Listed below are 13 crystals that contain nitrogen with their Young's modulus and formation energy. All values were computed with MACE-MPA-0 using MACE 0.3.16.

```
crystal      structure  Young's modulus (GPa)  formation energy (eV/atom)
V3CrMoN5          P3m1                 322.32                       −0.77
ScGa3In2N6        P31m                 139.73                       −0.47
Hf3C2N          I4/mmm                 497.41                       −1.35
Ti3MoCN3          Amm2                 364.40                       −1.24
W2MoN3           P-6m2                 543.86                       −0.32
WMoN2             Pmm2                 543.57                       −0.33
Zr4Ti3N7          C2/m                 326.34                       −1.71
TiSiN2O             Cm                 141.98                       −1.77
Ti5NbN6           C2/m                 376.01                       −1.65
Al4In2As3N3         Cm                  94.40                       −0.47
TiNbN2            Imma                 316.44                       −1.37
ZrTiMoN3          I4mm                 268.89                       −1.25
TaNb2CN2         P-6m2                 310.48                       −0.73
```

The formation energy is highest for W2MoN3 and lowest for TiSiN2O, at −0.32 eV/atom and −1.77 eV/atom respectively. The data show no systematic dependence of Young's modulus on formation energy. Hf3C2N (formation energy −1.35 eV/atom) and TiNbN2 (formation energy −1.37 eV/atom) are nearly equal in formation energy but not in Young's modulus, which is 497.41 GPa for Hf3C2N and 316.44 GPa for TiNbN2. Crystals that contain titanium (6 in the table) average −1.50 eV/atom in formation energy, against −0.63 eV/atom for the others.